Bulk modulus, elastic constant C44 and maximum zone-centre phonon frequency without LO shift in crystals of two elements

What follows is a table of bulk modulus, elastic constant C44 and maximum zone-centre phonon frequency without LO shift for 9 crystals of two elements, all of it calculated with PET-OMat-S in UPET.

| crystal | structure | bulk modulus (GPa) | C44 (GPa) | max. phonon at Γ, no LO shift (cm⁻¹) |
|---|---|---|---|---|
| NbIr3 | Cu3Au type | 290.30 | 236.74 | 159.8 |
| CoNi2 | CdI2 type | 194.42 | 83.12 | 269.9 |
| CoSi2 | fluorite | 177.81 | 100.41 | 341.9 |
| Ta2Cu3 | I4/mmm | 163.59 | 95.81 | 212.9 |
| CuO | P4_2/mmc | 149.52 | 12.35 | 518.0 |
| GaAs | zinc blende | 58.96 | 48.30 | 252.1 |
| Ge15Pb | P3m1 | 50.23 | 29.80 | 269.4 |
| Ge7Pb | P3m1 | 47.70 | 24.59 | 261.1 |
| BaHg | CsCl type | 24.08 | 14.37 | 63.3 |

I see a general tendency for the elastic constant C44 to be higher when the bulk modulus is higher. It is a tendency, not a law. The tendency does not hold for CuO compared with Ge15Pb. Although the bulk modulus of CuO is higher (149.52 GPa against 50.23 GPa), its elastic constant C44, 12.35 GPa, is lower than the 29.80 GPa of Ge15Pb. NbIr3 has the highest elastic constant C44 here (236.74 GPa), while CuO sits at the other end with 12.35 GPa.